# Calculated formation energy, density and volume per atom of crystals that contain silicon

This table collects formation energy, density and volume per atom for 11 crystals that contain silicon, all obtained from PBE calculations in the unnamed code. PBE usually gives volumes slightly larger than measured, and so densities slightly too low.

| crystal | formation energy (eV/atom) | density (g/cm³) | volume per atom (Å³) |
|---|---|---|---|
| LiHg2Si2 (P4/mbm) | 0.21 | 7.733 | 19.940 |
| SiGeSn4N8 (Pm) | 0.12 | 5.368 | 15.193 |
| MoSi3C4 (Cm) | 0.10 | 4.227 | 11.207 |
| Co5Ni3Si3Ge5 (Pm) | -0.34 | 7.412 | 12.855 |
| CoNiPdPtSi8 (R3m) | -0.35 | 6.067 | 14.684 |
| NiPdRu2Si4 (Pm) | -0.56 | 7.289 | 13.657 |
| Cs3La3Si2I4 (Cc) | -0.94 | 4.140 | 46.102 |
| Si3GeSn4O16 (Imm2) | -1.86 | 5.846 | 10.507 |
| ZrSiGe2O8 (Amm2) | -2.14 | 5.289 | 10.271 |
| MgZnSi2O6 (R3) | -2.40 | 4.366 | 9.198 |
| HfSiO4 (I4_1/amd) | -3.14 | 6.766 | 11.067 |

Most crystals with a higher formation energy also show a larger volume per atom. Compare MoSi3C4 and Cs3La3Si2I4. The formation energy is 0.10 eV/atom for MoSi3C4 and -0.94 eV/atom for Cs3La3Si2I4, and the volume per atom is 11.207 Å³ for MoSi3C4 and 46.102 Å³ for Cs3La3Si2I4. The crystal with the higher formation energy thus has the smaller volume per atom, against the tendency. The formation energy ranges from -3.14 eV/atom for HfSiO4 to 0.21 eV/atom for LiHg2Si2.